The table contains 9 nitrogen-doped crystals. For each crystal it shows the density of states near the Fermi level and distance to the site's neighbours, calculated with PBEsol in the unnamed code.

\begin{tabular}{lrrrr}
\hline
crystal & crystal structure & defect & DOS within 0.4 eV of the Fermi level (states/eV per atom) & mean distance to neighbours (Å) \\
\hline
YB6 & Pm-3m & N-doped, cell of 56 atoms & 0.1 & 1.65 \\
Cu2GeS3 & Imm2 & N-doped, cell of 30 atoms & 0.2 & 1.90 \\
Ba2NaTa3O9 & P-3m1 & N-doped, cell of 30 atoms & 0.2 & 1.95 \\
TiIrO4 & Cmmm & N-doped, cell of 24 atoms & 0.4 & 1.95 \\
Nb2Si3C5 & P3m1 & N-doped, cell of 40 atoms & 0.3 & 1.98 \\
Sc2C & CdI2 type & N-doped, cell of 27 atoms & 0.8 & 2.23 \\
ZrTa5C6 & P-3m1 & N-doped, cell of 48 atoms & 0.3 & 2.26 \\
TaNbC2 & R-3m & N-doped, cell of 28 atoms & 0.3 & 2.27 \\
InAs & rock salt & N-doped, cell of 32 atoms & 0.5 & 2.53 \\
\hline
\end{tabular}

As a rule of thumb for this table, the higher the density of states near the Fermi level, the larger the distance to the site's neighbours. Not every pair of crystals follows it. Compare N-doped TiIrO4 and N-doped ZrTa5C6. N-doped TiIrO4 has the higher density of states near the Fermi level, 0.4 states/eV per atom against 0.3 states/eV per atom. Its distance to the site's neighbours, however, is smaller: 1.95 Å against 2.26 Å. The highest density of states near the Fermi level in the table belongs to N-doped Sc2C (0.8 states/eV per atom), and the lowest to N-doped YB6 (0.1 states/eV per atom).